The following table collects calculated values of the minimum optical phonon frequency and volume per atom for 11 crystals of space group Pnma. Each value was obtained with PET-OMat-S+D3(BJ), as implemented in UPET 0.3.1.

| crystal | min. optical phonon at Γ (cm⁻¹) | volume per atom (Å³) |
|---|---|---|
| Li3NbO4 | 72.29 | 11.5 |
| HfPtSi | 84.93 | 15.7 |
| HgO | 40.33 | 16.9 |
| SbBrO | 38.63 | 21.0 |
| CaMgSi | 125.68 | 21.8 |
| ScSbSe3 | 35.03 | 23.3 |
| Sb2S3 | 27.51 | 23.4 |
| LaScSe3 | 40.65 | 25.0 |
| Sb2Se3 | 19.86 | 26.4 |
| Sb2Te3 | 12.79 | 31.8 |
| BaI2 | 25.60 | 41.6 |

Where the volume per atom is larger, the minimum optical phonon frequency is mostly lower. CaMgSi and Li3NbO4 run against this tendency. CaMgSi has the larger volume per atom (21.8 Å³ against 11.5 Å³), yet its minimum optical phonon frequency is higher (125.68 cm⁻¹ against 72.29 cm⁻¹).